Crystals that contain lead: calculated volume per atom, effective hole mass and minimum direct gap

This table collects the volume per atom, effective hole mass and minimum direct gap of 10 crystals that contain lead. Each value was calculated in VASP with LDA.

| crystal | structure | volume per atom (Å³) | hole mass (mₑ) | minimum direct gap (eV) |
|---|---|---|---|---|
| Cs2SnPbI6 | P4/m | 44.08 | 0.1 | 0.6 |
| ZrSnPb2S2O4 | I4/m | 16.32 | 0.2 | 1.0 |
| MgPbTeSe | P3m1 | 33.19 | 0.4 | 1.2 |
| MgPbSe2 | P3m1 | 30.62 | 0.5 | 1.3 |
| Sr2HfPbO6 | Amm2 | 14.12 | 1.0 | 1.6 |
| RbPbI2Br | Pmmm | 40.79 | 0.3 | 1.9 |
| HfTiPb2O6 | P4/m | 12.58 | 0.4 | 2.0 |
| ZrTiPb2O6 | I4/m | 12.62 | 0.6 | 2.1 |
| TiSnPb2O6 | Pmm2 | 12.77 | 0.5 | 2.3 |
| La2SnPbO6 | R3 | 15.53 | 2.0 | 2.7 |

With 44.08 Å³, the volume per atom of Cs2SnPbI6 is the largest in the table. That of HfTiPb2O6, 12.58 Å³, is the smallest. In general, a larger volume per atom goes with a smaller minimum direct gap, although the trend is not strict. One counterexample is RbPbI2Br, whose volume per atom of 40.79 Å³ is larger than that of ZrSnPb2S2O4 (16.32 Å³). Its minimum direct gap of 1.9 eV is nevertheless larger than the 1.0 eV found for ZrSnPb2S2O4. The mean volume per atom is 13.99 Å³ among the 6 crystals that contain oxygen and 37.17 Å³ among the others.